Band gaps of crystals with the zinc-blende structure

We calculated the band gaps of 9 crystals with the zinc-blende structure at the r2SCAN+D3(BJ) level with GPAW 26.7.0. The values are listed in the table below. All calculations used structures that had been relaxed beforehand with r2SCAN. The mean atomic mass requires no calculation, being determined by the composition of each crystal.

```
crystal  band gap (eV)  mean atomic mass (u)
ZnSe             1.876                    72
AlAs             1.815                    51
GaAs             1.013                    72
BP               1.413                    21
GaN              2.300                    42
MgSe             3.360                    52
BAs              1.380                    43
BeSe             3.128                    44
AlSb             1.518                    74
```

Within this set, the mean atomic mass shows no systematic dependence on the band gap.